**Table of outward shift of the neighbours, maximum shift of a host atom, density of states near the Fermi level and defect formation energy for nitrogen vacancies**

This exercise uses 13 nitrogen vacancies. Their outward shift of the neighbours, maximum shift of a host atom, density of states near the Fermi level and defect formation energy come from calculations with r2SCAN in VASP 6.6.1.

| crystal | crystal structure | defect | mean outward shift of neighbours (Å) | max. shift of a host atom (Å) | DOS within 0.4 eV of the Fermi level (states/eV per atom) | defect formation energy (eV) |
|---|---|---|---|---|---|---|
| MgRuN2 | R3m | N vacancy (next to 1 Mg and 3 Ru), cell of 27 atoms | 0.332 | 0.49 | 0.435 | 0.7 |
| ZrTi3N4 | Pm-3m | N vacancy (next to 6 Ti), cell of 31 atoms | 0.140 | 0.14 | 0.410 | 2.9 |
| YSc5N6 | P-3m1 | N vacancy (site 3 of 3), cell of 35 atoms | 0.106 | 0.11 | 0.098 | 3.7 |
| HfTi3N4 | R-3m | N vacancy (next to 6 Ti), cell of 31 atoms | 0.072 | 0.07 | 0.396 | 3.1 |
| Ti2NbMoN4 | P-3m1 | N vacancy (next to 3 Nb and 3 Ti), cell of 31 atoms | 0.067 | 0.13 | 0.565 | 3.3 |
| Zr2Hf2C3N | R-3m | N vacancy, cell of 31 atoms | 0.045 | 0.05 | 0.173 | 4.0 |
| TaNbN2 | P-3m1 | N vacancy, cell of 35 atoms | 0.042 | 0.05 | 0.361 | 3.9 |
| Zr2Hf3N5 | R-3m | N vacancy (site 1 of 3), cell of 29 atoms | 0.042 | 0.05 | 0.293 | 3.6 |
| Ta2N | P-31m | N vacancy (site 1 of 2), cell of 26 atoms | -0.005 | 0.02 | 0.450 | 3.5 |
| Hf3TiN4 | Pm-3m | N vacancy (next to 4 Hf and 2 Ti), cell of 31 atoms | -0.006 | 0.03 | 0.365 | 3.5 |
| Ga6PN5 | P3m1 | N vacancy (site 1 of 5), cell of 35 atoms | -0.068 | 0.18 | 0.104 | 4.2 |
| HfMoN2 | P-6m2 | N vacancy (next to 3 Hf and 2 Mo), cell of 31 atoms | -0.077 | 0.12 | 0.428 | 2.1 |
| SrN2 | I4/mmm | N vacancy, cell of 23 atoms | -0.507 | 0.51 | 0.520 | 0.9 |

As a rule, the density of states near the Fermi level is lower in the crystals whose defect formation energy is higher. The rule is not strict. Not every pair follows the trend. Take the N vacancy in Ti2NbMoN4 and the N vacancy in MgRuN2, with a defect formation energy of 3.3 eV and 0.7 eV. The density of states near the Fermi level values are 0.565 states/eV per atom and 0.435 states/eV per atom. So the density of states near the Fermi level of the N vacancy in Ti2NbMoN4 is higher, against the trend. Compare the N vacancy in Ta2N and the N vacancy in ZrTi3N4 as well. The defect formation energy is 3.5 eV for the N vacancy in Ta2N and 2.9 eV for the N vacancy in ZrTi3N4. The higher defect formation energy thus belongs to the N vacancy in Ta2N. Even so, the density of states near the Fermi level of the N vacancy in Ta2N (0.450 states/eV per atom) is higher than that of the N vacancy in ZrTi3N4 (0.410 states/eV per atom). Each defect is neutral. Its energy assumes that atoms are exchanged with the pure elements.